## Computed substitution energy, change in volume per atom and distance to the site's neighbours for a set of phosphorus-doped crystals

For each of 13 phosphorus-doped crystals, the table gives the substitution energy, change in volume per atom and distance to the site's neighbours as calculated with PBE in VASP 6.6.1.

| crystal | crystal structure | defect | substitution energy (eV) | change in volume (%) | mean distance to neighbours (Å) |
|---|---|---|---|---|---|
| Cd2SeS | R3m | P-doped, cell of 28 atoms | 2.1 | -0.945 | 2.52 |
| NaS | P6_3/mmc | P-doped, cell of 32 atoms | 1.7 | 0.725 | 2.15 |
| LaSe | rock salt | P-doped, cell of 32 atoms | 0.4 | -0.145 | 2.96 |
| MgGe2O5 | Pc | P-doped, cell of 32 atoms | 4.9 | 1.692 | 2.41 |
| SnSiO4 | P2_1 | P-doped, cell of 24 atoms | 4.6 | 0.487 | 2.27 |
| Al5GaAs6 | Pmm2 | P-doped, cell of 24 atoms | -0.2 | -1.038 | 2.41 |
| BaSi2 | Pnma | P-doped, cell of 24 atoms | -0.3 | -0.676 | 2.34 |
| CrSi2 | P6_422 | P-doped, cell of 27 atoms | 0.8 | 0.044 | 2.50 |
| Cu4SbAs | P4mm | P-doped, +2.25% biaxial strain in the (001) plane, cell of 24 atoms | 0.2 | -0.623 | 2.63 |
| Si7Ge | Cm | P-doped, cell of 32 atoms | 0.1 | -0.968 | 2.36 |
| Ag2Se | P2_12_12_1 | P-doped, cell of 24 atoms | 1.0 | -0.740 | 2.57 |
| Mg2Cd2Te3Se | Amm2 | P-doped, cell of 32 atoms | 2.3 | -0.802 | 2.55 |
| Si5C | P3m1 | P-doped, cell of 24 atoms | -2.0 | 4.711 | 2.46 |

Of the crystals listed, P-doped LaSe has the largest distance to the site's neighbours (2.96 Å) and P-doped NaS the smallest (2.15 Å). Sorting by change in volume per atom does not bring the values of distance to the site's neighbours into any recognizable order. Mean distance to the site's neighbours: 2.65 Å for the 4 crystals that contain selenium, 2.39 Å for the rest.

The defects are neutral. Their energies refer to atoms exchanged with the pure elements.